The table contains 10 crystals of the CsCl type together with their Poisson's ratio, lattice parameter a, bulk modulus and entropy at 298 K, which were calculated with PET-OMAD-S in UPET.

```
crystal  Poisson's ratio   a (Å)  bulk modulus (GPa)  entropy at 298 K (J/(K·mol of atoms))
SrMg               0.252  4.1244                19.9                                     44
FeSi               0.278  2.7327               240.0                                     20
MgRh               0.280  3.0813               121.6                                     29
YZn                0.282  3.5211                59.3                                     42
MgAg               0.322  3.2804                67.0                                     38
ScIr               0.327  3.1884               164.0                                     32
VW                 0.380  3.0519               234.9                                     29
ZnAu               0.425  3.1255               130.2                                     47
TaV                0.430  3.1286               169.9                                     37
TlHg               0.458  3.7573                32.1                                     68
```

When the crystals were compared, those with a higher bulk modulus mostly had a smaller lattice parameter a. This did not hold for ScIr and MgRh. The bulk modulus of ScIr was higher, 164.0 GPa against 121.6 GPa, yet its lattice parameter a was larger, 3.1884 Å against 3.0813 Å. Of all the crystals in the table, SrMg had the largest lattice parameter a (4.1244 Å), and FeSi had the smallest lattice parameter a (2.7327 Å).